Computed defect formation energy and density of states near the Fermi level for a set of point defects in crystals that contain platinum

For 13 point defects in crystals that contain platinum, the table reports defect formation energy and density of states near the Fermi level as obtained from calculations with PBE. These calculations were carried out in GPAW 26.7.0.

| crystal | crystal structure | defect | defect formation energy (eV) | DOS within 0.4 eV of the Fermi level (states/eV per atom) |
|---|---|---|---|---|
| AlPt | P2_13 | Al-on-Pt antisite, cell of 32 atoms | 3.9 | 0.177 |
| Hg4Pt | Im-3m | H interstitial, cell of 26 atoms | 0.8 | 0.205 |
| Pd5PtSi3 | Amm2 | Pd vacancy (site 2 of 3), cell of 35 atoms | 1.4 | 0.225 |
| NiPt3Si4 | I4mm | Pt vacancy (6-fold site), cell of 31 atoms | 2.1 | 0.269 |
| AlCuPt2 | Pmmm | Cu vacancy, +1% biaxial strain in the (100) plane, cell of 31 atoms | 1.2 | 0.272 |
| PtTeSe | P3m1 | Te vacancy, cell of 26 atoms | 1.9 | 0.414 |
| KYPt2P2 | Pmm2 | K vacancy, cell of 23 atoms | 1.4 | 0.455 |
| Al4CuPtIr2 | Pm | Cu vacancy, cell of 31 atoms | 0.7 | 0.457 |
| PdPtSi | half-Heusler | Si interstitial, cell of 25 atoms | 1.8 | 0.505 |
| PtTe | R-3m | Te vacancy, −1% biaxial strain in the (0001) plane, cell of 27 atoms | 1.9 | 0.515 |
| PtIrW2 | Pmm2 | Pt vacancy, cell of 31 atoms | 3.5 | 0.638 |
| AlPtMo6 | Pm-3 | Al vacancy, cell of 31 atoms | 3.8 | 0.809 |
| Fe2Co2NiPt | P4mm | Ni vacancy, cell of 23 atoms | 0.9 | 0.823 |

Of the crystals listed, the Ni vacancy in Fe2Co2NiPt has the highest density of states near the Fermi level, at 0.823 states/eV per atom. The lowest density of states near the Fermi level belongs to the Al-on-Pt antisite in AlPt, at 0.177 states/eV per atom. No systematic trend links the density of states near the Fermi level to the defect formation energy in this set. The defects are neutral. Their energies refer to atoms exchanged with the pure elements.